### Data for crystals of three elements: band gaps

For 10 crystals of three elements, the band gaps were calculated with PBE, using Quantum ESPRESSO 7.5. The values are given in the table below. Relaxation of the crystal structures had been carried out with PBEsol in advance. The mean atomic mass is included for reference. It is obtained from the formula, not from the calculations. With PBE, calculated band gaps usually fall below the measured values.

```
crystal,mean atomic mass (u),band gap (eV)
CoNiSi2 (P2_1),43,0.00
FeNiPt2 (Cmmm),126,0.00
TiFe2O4 (spinel),32,0.00
SiGe5Sb8 (Pm),98,0.00
Sc4AlN5 (I4/m),28,0.30
InAlN2 (Pmc2_1),42,1.42
HgPtF6 (R-3m),64,1.63
CuScO2 (P6_3/mmc),35,2.34
SiGeO4 (I4_1md),27,3.09
GeCO4 (Cc),25,4.32
```

As a rule, the crystals with the larger band gap are those with the lower mean atomic mass. HgPtF6 and TiFe2O4 run against this tendency. Although HgPtF6 has the larger band gap (1.63 eV, compared with 0.00 eV for TiFe2O4), its mean atomic mass of 64 u is higher than the 32 u of TiFe2O4. Another deviation is observed for CuScO2 relative to Sc4AlN5. The band gap of CuScO2 is larger (2.34 eV versus 0.30 eV), whereas the mean atomic mass of CuScO2, at 35 u, is higher than that of Sc4AlN5, at 28 u. The mean band gap is 2.44 eV among the 4 crystals that contain oxygen and 0.56 eV among those that do not.